**Elastic constant C44 and maximum zone-centre phonon frequency without LO shift for crystals that contain germanium**

For each of 13 crystals that contain germanium, the elastic constant C44 and maximum zone-centre phonon frequency without LO shift were calculated using SevenNet-l3i5 as implemented in SevenNet 0.13.0, and the results are collected in the following table.

```
crystal,C44 (GPa),"max. phonon at Γ, no LO shift (cm⁻¹)"
CoNi3Ge8 (P4/mmm),16.3,240
Co3PtSi3Ge (R3),42.6,378
V2Mn2SiGe (P4mm),64.0,437
NiPd2SiGe2 (P-4m2),17.3,327
Mn2GeO4 (spinel),62.3,660
Ni2RuGe (Heusler),3.2,166
TiGe2SnO6 (P4/mmm),56.9,867
Hf4AlGeC2 (P-6m2),70.0,511
Hf2SiGeO8 (I-4),72.6,813
MgCo4Ge (P-6m2),29.0,367
TaNb3Zn2Ge4Sb2 (I4mm),38.3,296
SiGeSn2 (P3m1),18.6,299
ZrPtGe (half-Heusler),47.6,189
```

- There is a broad tendency for the maximum zone-centre phonon frequency without LO shift to increase with the elastic constant C44: entries with a higher elastic constant C44 mostly show a higher maximum zone-centre phonon frequency without LO shift.
- A comparison of ZrPtGe and NiPd2SiGe2 runs against this tendency. ZrPtGe has the higher elastic constant C44 of the two (47.6 GPa against 17.3 GPa), while its maximum zone-centre phonon frequency without LO shift (189 cm⁻¹) is lower than that of NiPd2SiGe2 (327 cm⁻¹).
- Hf4AlGeC2 and TiGe2SnO6 also run counter to the trend: although the elastic constant C44 of Hf4AlGeC2 is higher (70.0 GPa compared with 56.9 GPa), its maximum zone-centre phonon frequency without LO shift, at 511 cm⁻¹, is lower than that of TiGe2SnO6, at 867 cm⁻¹.
- Taking the 3 entries that contain oxygen separately, we obtain a mean maximum zone-centre phonon frequency without LO shift of 780 cm⁻¹, against 321 cm⁻¹ for the rest of the table.